## Band gap, electron affinity and effective electron mass of sheets that contain phosphorus

r2SCAN+D3(BJ) calculations in GPAW gave the band gap, electron affinity and effective electron mass listed here for 6 sheets that contain phosphorus.

| crystal | form | band gap (eV) | electron affinity (eV) | electron mass (mₑ) |
|---|---|---|---|---|
| AsPTe3 | 2 layers | 0.5 | 4.116 | 0.1 |
| SiP2 | single layer | 1.7 | 4.167 | 0.3 |
| GeP | 2 layers | 1.3 | 4.064 | 0.3 |
| ZnPS3 | single layer | 2.7 | 3.610 | 0.3 |
| AgSbP2Se6 | single layer | 1.6 | 3.973 | 0.5 |
| SbPO4 | single layer | 5.0 | 1.933 | 2.2 |

SiP2 tops the table in electron affinity with 4.167 eV, while SbPO4 is at the bottom with 1.933 eV. On the whole, the effective electron mass is smaller where the electron affinity is larger. SiP2 goes against this: its electron affinity is larger than that of AsPTe3 (4.167 eV against 4.116 eV), yet its effective electron mass is larger (0.3 mₑ against 0.1 mₑ).